**Summary of ionisation energy, electron affinity and band gap across sheets that contain zirconium**

The table below gives the ionisation energy, electron affinity and band gap of 9 sheets that contain zirconium, all calculated with rev-vdW-DF2 in CP2K.

\begin{tabular}{lrrrr}
\hline
crystal & form & ionisation energy (eV) & electron affinity (eV) & band gap (eV) \\
\hline
ZrHfSe4 & 2 layers & 5.8 & 5.4 & 0.42 \\
ZrHf3SeS7 & single layer & 6.5 & 5.5 & 0.97 \\
ZrSeS & 4 layers & 6.0 & 5.5 & 0.53 \\
ZrHf3Se5S3 & single layer & 6.0 & 5.4 & 0.54 \\
ZrHf3S8 & single layer & 6.6 & 5.4 & 1.19 \\
ZrHf3Se8 & 2 layers & 5.8 & 5.3 & 0.46 \\
ZrHfS4 & single layer & 6.6 & 5.5 & 1.11 \\
ZrHf3Se6S2 & single layer & 5.9 & 5.4 & 0.55 \\
ZrS3 & single layer & 6.0 & 4.9 & 1.18 \\
\hline
\end{tabular}

On the whole, crystals with a higher ionisation energy also have a larger band gap, though not without exceptions. Take ZrHf3SeS7 and ZrS3, which do not fit: the ionisation energy of ZrHf3SeS7 is higher (6.5 eV, against 6.0 eV for ZrS3), whilst its band gap is smaller (0.97 eV, against 1.18 eV).

Likewise, ZrSeS has an ionisation energy of 6.0 eV and ZrHf3Se6S2 one of 5.9 eV, so the ionisation energy of ZrSeS is higher. Even so, the band gap of ZrSeS (0.53 eV) is smaller than that of ZrHf3Se6S2 (0.55 eV). Of all the crystals here, ZrHf3S8 has the largest band gap (1.19 eV) and ZrHfSe4 the smallest (0.42 eV).